Below you'll find the band gap and lattice parameter c of 7 crystals of space group Cc that contain nitrogen. Everything was calculated in SIESTA at the LDA level.

| crystal | band gap (eV) | c (Å) |
|---|---|---|
| AsNO | 2.1 | 4.77 |
| TiSiN2O | 2.5 | 5.04 |
| VMnPN | 0.0 | 5.21 |
| AlB2N3 | 3.1 | 5.83 |
| PNO | 4.8 | 4.57 |
| AlGa2N3 | 2.8 | 5.42 |
| AlIn2N3 | 1.0 | 5.77 |

As far as this table goes, lattice parameter c and band gap look unrelated.